## Computed volume per atom and basal-plane Drude plasma energy for crystals of space group P3m1

For 15 crystals of space group P3m1, the volume per atom and basal-plane Drude plasma energy were calculated with PBEsol, using the unnamed code, and are collected in the table. Calculations of this kind leave open whether all of these crystals can be made, and some of them exist only on paper.

| crystal | volume per atom (Å³) | basal-plane Drude plasma energy (eV) |
|---|---|---|
| TiNbCN | 10.5 | 4.08 |
| WSiC2 | 11.5 | 3.76 |
| AlNiCu | 12.0 | 5.39 |
| NbSiC2 | 12.1 | 3.87 |
| TaWN2 | 12.2 | 4.39 |
| TiMoC | 12.3 | 2.30 |
| WMoSiB | 12.8 | 4.72 |
| TiTa3C2 | 13.4 | 3.23 |
| Al3AsN2 | 13.6 | 4.84 |
| Ga3AsN2 | 14.7 | 3.17 |
| AgRh | 15.0 | 6.02 |
| Al3CuPt | 15.3 | 5.63 |
| Ti2CuAg | 15.5 | 2.48 |
| In3AsN2 | 19.1 | 2.61 |
| AuPdSiSb | 19.2 | 6.93 |

No clear relation between the volume per atom and the basal-plane Drude plasma energy is seen in this table. For Al3CuPt and Ti2CuAg, the values of volume per atom lie close together (15.3 Å³, 15.5 Å³), whereas those of basal-plane Drude plasma energy do not (5.63 eV, 2.48 eV). The basal-plane Drude plasma energy decreases steadily down the group in the series Al3AsN2 4.84 eV, Ga3AsN2 3.17 eV, In3AsN2 2.61 eV, in which only one element is varied.